**Crystals that contain silicon: calculated electronic permittivity and band gap**

The following table summarises calculated electronic permittivity and band gap for 8 crystals that contain silicon, obtained with r2SCAN+D3(BJ) in the unnamed plane-wave code. The crystal structures used here had been relaxed beforehand with PBEsol. The mean atomic mass listed in the table is obtained from the formula, not from the calculations.

```json
[
  {"crystal": "Zr2HfSi3N8 (Pm)", "electronic relative permittivity": 5.7, "mean atomic mass (u)": 39.80, "band gap (eV)": 2.39},
  {"crystal": "ZrHfSi3GeN8 (Pm)", "electronic relative permittivity": 5.3, "mean atomic mass (u)": 38.48, "band gap (eV)": 2.62},
  {"crystal": "SiGe5N8 (I-4)", "electronic relative permittivity": 5.2, "mean atomic mass (u)": 35.95, "band gap (eV)": 2.74},
  {"crystal": "Ge2SiN4 (I-42d)", "electronic relative permittivity": 5.0, "mean atomic mass (u)": 32.77, "band gap (eV)": 3.11},
  {"crystal": "Si3N4 (Fd-3m)", "electronic relative permittivity": 4.9, "mean atomic mass (u)": 20.04, "band gap (eV)": 4.01},
  {"crystal": "HfSi3Ge2N8 (Pm)", "electronic relative permittivity": 4.8, "mean atomic mass (u)": 37.15, "band gap (eV)": 3.15},
  {"crystal": "Si5GeN8 (I-4)", "electronic relative permittivity": 4.5, "mean atomic mass (u)": 23.22, "band gap (eV)": 4.23},
  {"crystal": "Si3N4 (I-43d)", "electronic relative permittivity": 4.4, "mean atomic mass (u)": 20.04, "band gap (eV)": 4.72}
]
```

The two ends of the range in electronic permittivity are marked by Zr2HfSi3N8, with 5.7, and by Si3N4 (I-43d), with 4.4. In these crystals, a higher electronic permittivity generally goes along with a smaller band gap. The trend does not hold for every pair. For Si3N4 (Fd-3m) the electronic permittivity is 4.9, higher than the 4.8 of HfSi3Ge2N8, but the band gap of Si3N4 (Fd-3m) is 4.01 eV, which is larger than the 3.15 eV found for HfSi3Ge2N8. Taking the 3 crystals that contain hafnium as one group, their mean electronic permittivity comes to 5.3, against 4.8 for all other crystals in the table.